This table gives 10 point defects in crystals that contain palladium and their maximum shift of a host atom and outward shift of the neighbours. All values come from EAM calculations run in LAMMPS 22 Jul 2025.

| crystal | crystal structure | defect | max. shift of a host atom (Å) | mean outward shift of neighbours (Å) |
|---|---|---|---|---|
| CoNi3Pd4 | R-3m | Ni-on-Co antisite, cell of 32 atoms | 0.0 | 0.00 |
| AuPd2 | Immm | Pd-on-Au antisite, cell of 27 atoms | 0.0 | -0.01 |
| Pd | I4/mmm | Pd vacancy, +1% biaxial strain in the (001) plane, cell of 26 atoms | 0.0 | -0.02 |
| FeCoPd | Imm2 | Pd-on-Co antisite, cell of 27 atoms | 0.0 | 0.03 |
| CoNiPd | P3m1 | Ni vacancy, cell of 26 atoms | 0.0 | -0.01 |
| Pd4Pt | R-3m | Pd vacancy (next to 9 Pd and 3 Pt), cell of 34 atoms | 0.1 | -0.05 |
| Pd3Pt | Cu3Au type | Pd vacancy, cell of 31 atoms | 0.1 | -0.05 |
| FeNi4Pd2Pt | Pmm2 | Ni vacancy (site 2 of 4), −0.5% biaxial strain in the (010) plane, cell of 31 atoms | 0.1 | -0.03 |
| Au2PdPt | P2/m | Au vacancy (next to 6 Au, 2 Pd and 4 Pt), cell of 31 atoms | 0.1 | -0.05 |
| PdPt | P4/mmm | Pt vacancy, −0.75% biaxial strain in the (001) plane, cell of 31 atoms | 0.1 | -0.05 |

The table holds 5 crystals that contain platinum. The mean outward shift of the neighbours is -0.05 Å for these and 0.00 Å for the rest. The maximum shift of a host atom and the outward shift of the neighbours tend to move in opposite directions. A larger maximum shift of a host atom usually goes with a smaller outward shift of the neighbours.